The table below lists the maximum zone-centre phonon frequency without LO shift and minimum optical phonon frequency of 17 crystals of space group P3m1, which we calculate with PET-OMat-S in UPET.

\begin{tabular}{lrr}
\hline
crystal & max. phonon at Γ, no LO shift (cm⁻¹) & min. optical phonon at Γ (cm⁻¹) \\
\hline
CuPd2Sb & 209 & 66 \\
RuRe & 213 & 45 \\
Fe3CoPd2 & 250 & -61 \\
MgGeSnS3 & 280 & -28 \\
Fe2NiPt & 280 & -67 \\
CuAuCl2 & 288 & -63 \\
AlGa3Sb2As2 & 343 & 37 \\
Mg3Cd3TeS5 & 368 & 23 \\
MgCoO2 & 511 & 127 \\
TiNbRuN3 & 582 & 109 \\
HfRuN2 & 601 & -91 \\
NbMo7N8 & 604 & -69 \\
V3Ga2WC2 & 673 & 86 \\
Al2Ga2SbN3 & 699 & 43 \\
TaWSi2C4 & 762 & 72 \\
GaB2SbN2 & 936 & 101 \\
ZrSi2GeO8 & 1183 & -125 \\
\hline
\end{tabular}

MgCoO2 has the highest minimum optical phonon frequency in the table, 127 cm⁻¹, and ZrSi2GeO8 has the lowest, -125 cm⁻¹. In this table, the maximum zone-centre phonon frequency without LO shift does not follow the minimum optical phonon frequency in any clear way. The 4 crystals that contain gallium have a mean minimum optical phonon frequency of 67 cm⁻¹, the others a mean of -5 cm⁻¹.

We give imaginary frequencies with a negative sign in the table. A structure with such a frequency is not stable in the form shown.